# Point defects in crystals that contain tantalum: distance to the site's neighbours and change in volume per atom

The distance to the site's neighbours and change in volume per atom shown for the following 11 point defects in crystals that contain tantalum were obtained by calculation, with EAM as the method and LAMMPS 22 Jul 2025 as the code.

| crystal | crystal structure | defect | mean distance to neighbours (Å) | change in volume (%) |
|---|---|---|---|---|
| TaCo3 | Cu3Au type | 12.5% W | 2.59 | -0.106 |
| Ta2Co | I4/mcm | 25% Fe, −1% biaxial strain in the (001) plane | 2.59 | -0.076 |
| TaW | Cmmm | 6.25% Mo | 2.79 | -0.016 |
| Ta2Ni | I4/mcm | 6.25% Co | 2.60 | 0.121 |
| TaCo2 | cubic Laves | Cu-doped, cell of 24 atoms | 2.40 | 0.139 |
| TaNi5 | F-43m | Cu-doped, cell of 24 atoms | 2.77 | 0.404 |
| Ta2Cu3Ag | P3m1 | 25% W | 2.82 | 0.445 |
| Ta5W4Mo | P4/mmm | Zr-doped, cell of 40 atoms | 2.83 | 0.481 |
| TaCo3Ni3Mo | Amm2 | Ti-doped, cell of 32 atoms | 2.61 | 1.736 |
| Ta | bcc | 12.5% Zr | 2.89 | 2.881 |
| TaAl3 | Cu3Au type | Au-doped, cell of 32 atoms | 2.91 | 3.201 |

Among these crystals, Au-doped TaAl3 has the largest change in volume per atom (3.201 %) and TaCo3 with 12.5% W the smallest (-0.106 %). As a rule, the distance to the site's neighbours is larger where the change in volume per atom is larger, though the trend is not strict. The trend does not hold for Cu-doped TaCo2 and TaW with 6.25% Mo. Although Cu-doped TaCo2 has a larger change in volume per atom (0.139 % versus -0.016 %), its distance to the site's neighbours is smaller, at 2.40 Å compared with 2.79 Å.